Collected here are 13 crystals that contain vanadium together with their elastic constant C12, shear modulus, elastic constant C11 and Poisson's ratio, as calculated in VASP 6.6.1 with LDA.

| crystal | structure | C12 (GPa) | shear modulus (GPa) | C11 (GPa) | Poisson's ratio |
|---|---|---|---|---|---|
| VMo | CsCl type | 165.6 | 82 | 440 | 0.356 |
| VZn3 | Cu3Au type | 113.8 | 80 | 222 | 0.272 |
| Sc2VN3 | P-3m1 | 145.7 | 197 | 525 | 0.212 |
| VCr | CsCl type | 162.0 | 65 | 445 | 0.383 |
| NbV | CsCl type | 153.9 | 14 | 286 | 0.466 |
| VFe | CsCl type | 249.1 | 50 | 306 | 0.413 |
| VN | rock salt | 177.6 | 189 | 747 | 0.281 |
| VC | rock salt | 148.5 | 235 | 742 | 0.223 |
| Ta2VN3 | R32 | 236.2 | 254 | 664 | 0.224 |
| VB | rock salt | 81.4 | 159 | 619 | 0.247 |
| BaVO3 | cubic perovskite | 133.8 | 130 | 360 | 0.242 |
| VO2 | fluorite | 142.8 | 121 | 640 | 0.326 |
| VRu | CsCl type | 248.2 | 90 | 381 | 0.361 |

At 0.466, the Poisson's ratio of NbV is the highest in the table. At the other end stands Sc2VN3, whose Poisson's ratio of 0.212 is the lowest. Crystals with a higher shear modulus tend to have a lower Poisson's ratio. One exception is VN, which has a higher shear modulus than BaVO3 (189 GPa against 130 GPa) but a higher Poisson's ratio (0.281 against 0.242). Ta2VN3 and Sc2VN3 also go against the tendency. With 254 GPa for Ta2VN3 and 197 GPa for Sc2VN3, Ta2VN3 has the higher shear modulus, and yet its Poisson's ratio of 0.224 is higher than that of Sc2VN3 at 0.212. Averaged over the 3 crystals that contain nitrogen, the Poisson's ratio comes to 0.239. For the remaining crystals the mean is 0.329.